Computed densities of states near the Fermi level of crystals of space group P4/mmm that contain sulfur

For 10 crystals of space group P4/mmm that contain sulfur we calculated the densities of states near the Fermi level with PBE in GPAW, and the results are gathered in the table below. Structure relaxation was done separately with PBEsol before the calculations shown here. Note on the columns: the mean atomic mass follows from the formula alone and does not depend on the calculations.

| crystal | DOS within 0.2 eV of the Fermi level (states/eV per atom) | mean atomic mass (u) |
|---|---|---|
| BaTi2Sb2S | 0.87 | 84.8 |
| RbLaSn2S6 | 0.17 | 65.4 |
| CdSnS2 | 0.18 | 73.8 |
| La2NiSiS6 | 0.30 | 55.7 |
| HgSnS2 | 0.23 | 95.9 |
| La2NbCoS6 | 0.68 | 62.2 |
| WTeS6 | 0.71 | 63.0 |
| Ti2SnPbS6 | 0.29 | 61.4 |
| La2VCoS6 | 0.66 | 58.0 |
| La2Ti2SO5 | 0.38 | 48.6 |

In this table the mean atomic mass and the density of states near the Fermi level show no clear relation to each other. BaTi2Sb2S shows the highest density of states near the Fermi level in this set, 0.87 states/eV per atom, and RbLaSn2S6 the lowest, 0.17 states/eV per atom.